The table below lists the minimum direct gaps of 10 crystals of space group C2/m, as calculated with LDA in GPAW 26.7.0. All structures had first been relaxed with PBEsol, and the calculations were then done on them. The mean atomic mass follows from the formula of each crystal and is not among the calculated results.

| crystal | minimum direct gap (eV) | mean atomic mass (u) |
|---|---|---|
| Pb4Te2SeS | 0.375 | 149.4 |
| Ga2HgSe2 | 0.910 | 99.6 |
| ScInCu2O4 | 1.269 | 43.9 |
| ZnAl4SnO8 | 1.443 | 30.0 |
| TiGe3O8 | 1.704 | 32.8 |
| Cd2As2O7 | 1.898 | 44.2 |
| Na2CaSnO4 | 2.022 | 33.6 |
| Ga2O3 | 2.236 | 37.5 |
| Y2Si2O7 | 4.737 | 31.5 |
| Mg3CdF8 | 5.029 | 28.1 |

By and large, the minimum direct gap falls as the mean atomic mass rises in this table, so that a higher mean atomic mass usually means a smaller minimum direct gap. Not every pair fits, however. For Ga2O3 and ZnAl4SnO8 the mean atomic mass is 37.5 u and 30.0 u, and the minimum direct gap is 2.236 eV and 1.443 eV, so the higher mean atomic mass here goes with the larger minimum direct gap. The largest minimum direct gap in the table belongs to Mg3CdF8, at 5.029 eV, and the smallest to Pb4Te2SeS, at 0.375 eV.